**Calculated values of formation energy, density and mean nearest-neighbour distance for crystals that contain zirconium**

The following table gives calculated values of the formation energy, density and mean nearest-neighbour distance for 10 crystals that contain zirconium. All calculations were carried out with PET-OMat-S in UPET.

```
crystal	formation energy (eV/atom)	density (g/cm³)	mean nearest-neighbour distance (Å)
CaLiZr2Pt12 (I4/mmm)	-0.7845	16.42	2.8094
ZrMnOsMo (I-4m2)	-0.0731	11.47	2.7291
Zr6HfTiN8 (P2/m)	-1.7975	7.80	2.2573
ZrNbGe2 (Immm)	-0.4110	7.49	2.7021
Zr2NbGe6 (C222)	-0.4783	7.41	2.7242
ZrCu (WC type)	0.1446	7.15	2.8432
Zr6CN5 (P2/m)	-1.6904	7.08	2.2935
ZrTi3Nb2N6 (P3m1)	-1.4822	6.64	2.1665
ZrTi2N3 (Immm)	-1.7467	6.01	2.1365
ZrVSiN (R3m)	-0.8333	5.62	2.2384
```

In most cases, a crystal with a higher formation energy than another also had a larger mean nearest-neighbour distance. An exception was found in ZrNbGe2 and CaLiZr2Pt12. Although the formation energy was higher for ZrNbGe2 (-0.4110 eV/atom) than for CaLiZr2Pt12 (-0.7845 eV/atom), the mean nearest-neighbour distance of ZrNbGe2 was smaller: 2.7021 Å against 2.8094 Å. Of all the crystals listed, ZrCu had the highest formation energy and Zr6HfTiN8 the lowest. Averaged over the 5 crystals that contain nitrogen, the formation energy came to -1.5100 eV/atom, against -0.3205 eV/atom for the remaining crystals.